## Computed elastic constant C11, bulk modulus and transverse speed of sound in crystals that contain calcium

The table lists the elastic constant C11, bulk modulus and transverse speed of sound of 12 crystals that contain calcium, calculated with PBEsol in VASP.

```json
[
  {"crystal": "CaTaNO2 (P4/mmm)", "C11 (GPa)": 460.19, "bulk modulus (GPa)": 213.19, "transverse speed of sound (km/s)": 4.18},
  {"crystal": "Ca2HfGeO6 (Fm-3m)", "C11 (GPa)": 355.97, "bulk modulus (GPa)": 188.61, "transverse speed of sound (km/s)": 3.79},
  {"crystal": "SrCaMn2O6 (Fm-3m)", "C11 (GPa)": 334.78, "bulk modulus (GPa)": 190.82, "transverse speed of sound (km/s)": 4.60},
  {"crystal": "CaBe2N2 (P-3m1)", "C11 (GPa)": 325.06, "bulk modulus (GPa)": 164.84, "transverse speed of sound (km/s)": 6.79},
  {"crystal": "CaAl2C2 (P-3m1)", "C11 (GPa)": 305.44, "bulk modulus (GPa)": 130.08, "transverse speed of sound (km/s)": 6.07},
  {"crystal": "CaNi2Ge2 (I4/mmm)", "C11 (GPa)": 167.52, "bulk modulus (GPa)": 98.81, "transverse speed of sound (km/s)": 2.57},
  {"crystal": "CaAuAs (P6_3mc)", "C11 (GPa)": 161.12, "bulk modulus (GPa)": 64.45, "transverse speed of sound (km/s)": 2.04},
  {"crystal": "Ca6SiSnO2 (P4/mmm)", "C11 (GPa)": 132.69, "bulk modulus (GPa)": 62.53, "transverse speed of sound (km/s)": 3.94},
  {"crystal": "CaZn5 (P6/mmm)", "C11 (GPa)": 120.49, "bulk modulus (GPa)": 72.98, "transverse speed of sound (km/s)": 2.78},
  {"crystal": "CaAuAs (half-Heusler)", "C11 (GPa)": 96.96, "bulk modulus (GPa)": 69.87, "transverse speed of sound (km/s)": 1.60},
  {"crystal": "CaPdTe (I4_1md)", "C11 (GPa)": 89.55, "bulk modulus (GPa)": 67.42, "transverse speed of sound (km/s)": 1.69},
  {"crystal": "Ca2As (I4/mmm)", "C11 (GPa)": 74.56, "bulk modulus (GPa)": 40.77, "transverse speed of sound (km/s)": 3.17}
]
```

Among these crystals, the bulk modulus is highest for CaTaNO2 and lowest for Ca2As, at 213.19 GPa and 40.77 GPa respectively. On the whole, the bulk modulus and the elastic constant C11 rise together: where the bulk modulus is higher, the elastic constant C11 is mostly higher too. One counterexample is CaZn5, whose bulk modulus of 72.98 GPa is higher than that of CaAuAs (P6_3mc) (64.45 GPa), although its elastic constant C11, 120.49 GPa, is lower than the 161.12 GPa of CaAuAs (P6_3mc). Likewise, the elastic constant C11 of CaAuAs (half-Heusler) is lower than that of Ca6SiSnO2 (96.96 GPa and 132.69 GPa), even though CaAuAs (half-Heusler) has a higher bulk modulus (69.87 GPa and 62.53 GPa). Taking the 4 crystals that contain oxygen as a group, their mean bulk modulus is 163.79 GPa. The remaining crystals average 88.65 GPa.

These calculations say nothing about whether each crystal can be made, and some of the crystals exist only on paper.